For each of 15 crystals that contain gallium, the file records the formation energy, effective electron mass, volume per atom and density as calculated with PBE+D3(BJ) using Quantum ESPRESSO 7.5.

```
crystal      structure  formation energy (eV/atom)  electron mass (mₑ)  volume per atom (Å³)  density (g/cm³)
Ga7InSe8          P3m1                      −0.538                0.10                 25.05              5.1
GaInSe2          P-6m2                      −0.499                0.08                 26.81              5.3
GaInS2           P-3m1                      −0.634                0.17                 23.77              4.3
GaBP2              R3m                      −0.164                0.32                 15.62              3.8
AlGa2In3Se6         Cm                      −0.487                0.20                 24.11              5.7
Ga4SeS3           P3m1                      −0.681                0.18                 22.15              4.3
Ga2SeS             R3m                      −0.636                0.16                 22.78              4.6
GaInSeS          P-6m2                      −0.552                0.13                 25.01              4.9
Ga2SeS           P-6m2                      −0.637                0.16                 22.85              4.6
Ga4TeSe2S          R3m                      −0.501                0.11                 24.90              5.0
GaIn3Se2S2        P3m1                      −0.532                0.13                 26.32              5.0
Al2GaBN4         P-6m2                      −0.374                0.29                 12.00              3.3
GaInS2             R3m                      −0.637                0.16                 23.57              4.4
Ga3InSe4          P3m1                      −0.519                0.09                 25.74              5.2
GaSe          P6_3/mmc                      −0.559                0.11                 24.55              5.0
```

Crystals with a larger effective electron mass generally have a smaller volume per atom, although the pattern is not without exceptions. One counter-example is AlGa2In3Se6, whose effective electron mass of 0.20 mₑ is larger than the 0.16 mₑ of Ga2SeS (R3m). Even so, its volume per atom is larger, at 24.11 Å³ compared with 22.78 Å³. Splitting the table, the 11 crystals that contain selenium average 0.13 mₑ in effective electron mass, and the remainder 0.23 mₑ. The largest effective electron mass in the table belongs to GaBP2 (0.32 mₑ), and the smallest to GaInSe2 (0.08 mₑ).

Calculations of this kind cannot tell whether every crystal listed here can be made. Some are known only as theoretical structures.